Crystals of space group P4mm: minimum direct gaps

Calculations with LDA, performed in GPAW 26.7.0, provide the minimum direct gaps of the 13 crystals of space group P4mm tabulated below. All calculations used structures that had previously been relaxed with rev-vdW-DF2. No calculation is involved in the mean atomic mass, which is fixed by the chemical formula.

```
crystal     mean atomic mass (u)  minimum direct gap (eV)
CuSn2SbBr8                  88.5                    0.512
GeSnS2                      63.9                    0.533
Ge4TeSe3                    81.9                    0.536
MgCdGe2O4                   43.2                    0.914
CdSn5O6                     66.8                    1.018
GaTlO2                      76.5                    1.382
CdPb3O4                     99.8                    1.510
ZnSn2O3                     58.5                    1.510
SnPb3O4                    100.5                    1.742
ZnPbO2                      76.1                    1.790
ZnSnO2                      54.0                    1.875
ZnGeO2                      42.5                    2.007
ZrHf2Pb3O9                  80.9                    2.519
```

No clear relation between minimum direct gap and mean atomic mass can be seen in this table. The minimum direct gap decreases monotonically in the series ZnGeO2 2.007 eV, ZnSnO2 1.875 eV, ZnPbO2 1.790 eV, where only one element changes, moving down a group.